Table of gap between filled and empty levels and maximum atomic spin moment for point defects in crystals that contain oxygen

I ran LDA calculations in CP2K for 7 point defects in crystals that contain oxygen. The table gives their gap between filled and empty levels and maximum atomic spin moment. The crystal structures had been relaxed beforehand with HSE06, a different method from the one used here.

```
crystal    crystal structure                      defect  gap between filled and empty levels (eV)  max. spin moment of an atom (μB)
SnO2                    Pbcn                      25% Mn                                     1.141                              2.85
Na3InP2O8               C2/m   N-doped, cell of 42 atoms                                     0.527                              0.81
ZnGeO3                   R3c   P-doped, cell of 40 atoms                                     0.380                              0.68
CaGe2O5                 Pbam   P-doped, cell of 32 atoms                                     0.227                              0.79
Mg2V2O7                 C2/m   F-doped, cell of 33 atoms                                     0.203                              0.87
Ti3PbO7               P2_1/m  Ag-doped, cell of 44 atoms                                     0.114                              0.37
CaAl2O4               P2_1/m  Pb-doped, cell of 28 atoms                                     0.000                              0.42
```

Crystals with a larger maximum atomic spin moment mostly have a larger gap between filled and empty levels as well. It is a tendency, not a strict rule. Compare F-doped Mg2V2O7 with P-doped ZnGeO3. F-doped Mg2V2O7 has the larger maximum atomic spin moment of the two, 0.87 μB against 0.68 μB. Its gap between filled and empty levels is still smaller, 0.203 eV against 0.380 eV. The largest gap between filled and empty levels belongs to SnO2 with 25% Mn, with 1.141 eV. The smallest belongs to Pb-doped CaAl2O4, with 0.000 eV.